Calculated values of substitution energy and maximum gap near the Fermi level for point defects in crystals that contain germanium

The table below lists the substitution energy and maximum gap near the Fermi level of 8 point defects in crystals that contain germanium, as they were calculated with r2SCAN in GPAW 26.7.0.

```
crystal  crystal structure                      defect  substitution energy (eV)  max. gap near the Fermi level (eV)
Ge3As4               I-43d  Ce-doped, cell of 28 atoms                     -2.28                                 0.2
SiGe6                 R-3m  Bi-doped, cell of 42 atoms                      1.58                                 0.3
Mg2Ge         antifluorite  Sn-doped, cell of 48 atoms                      0.40                                 0.4
Al6Ge5                R-3c  Zn-doped, cell of 44 atoms                      0.39                                 0.6
SiGe                    Cm  Al-doped, cell of 36 atoms                      0.55                                 0.6
Si7Ge6C                 R3  Al-doped, cell of 28 atoms                      0.71                                 0.6
GeN2                  Pa-3  Se-doped, cell of 24 atoms                      6.33                                 1.6
GeO2                rutile  Nb-doped, cell of 24 atoms                     -2.20                                 2.0
```

The maximum gap near the Fermi level and the substitution energy did not show any clear connection here. The values of the maximum gap near the Fermi level spanned the range between Ce-doped Ge3As4, with 0.2 eV, and Nb-doped GeO2, with 2.0 eV.

Each defect was neutral, and its energy was taken relative to the pure elements with which atoms were exchanged.